Change in volume per atom and distance to the site's neighbours for a set of point defects in crystals that contain antimony

For this report I calculated the change in volume per atom and distance to the site's neighbours of 11 point defects in crystals that contain antimony, using PET-MAD-S 1.6 in UPET 0.3.1, and the results are gathered in the table below.

```
crystal      crystal structure                      defect  change in volume (%)  mean distance to neighbours (Å)
LiZnSb                  P6_3mc  Cu-doped, cell of 24 atoms                  -1.5                           2.6303
AlGa2SbP2                 P3m1  Sn-doped, cell of 24 atoms                   3.0                           2.5463
Ga6Sb3As2P                  Cm  Te-doped, cell of 24 atoms                   0.9                           2.7275
Al7GaSb4As4                 Cm                    7.14% Cd                   0.9                           2.6792
Ba2AlSbO6                Fm-3m  Zn-doped, cell of 40 atoms                   1.8                           2.0658
AlGa2Sb3                C222_1                      25% Mg                   2.8                           2.7712
B2SbAs                     R3m                     14.3% S                  -0.9                           2.0938
Sb                        R-3m  Si-doped, cell of 32 atoms                  -1.3                           2.6895
Al3InSb2AsP               Pmm2  Si-doped, cell of 32 atoms                   0.0                           2.4628
AlGa2In5Sb8               Amm2  Mg-doped, cell of 32 atoms                   0.9                           2.7818
Mo3Sb7                   Im-3m                    3.57% Cd                  -0.1                           2.9963
```

Sn-doped AlGa2SbP2 comes out with the largest change in volume per atom in the table, 3.0 %, whilst Cu-doped LiZnSb has the smallest change in volume per atom, -1.5 %. In this table there is no clear relationship between the change in volume per atom and the distance to the site's neighbours. If the table is split into the 6 crystals that contain aluminium and the remainder, the mean change in volume per atom is 1.6 % for the first group and -0.6 % for the second.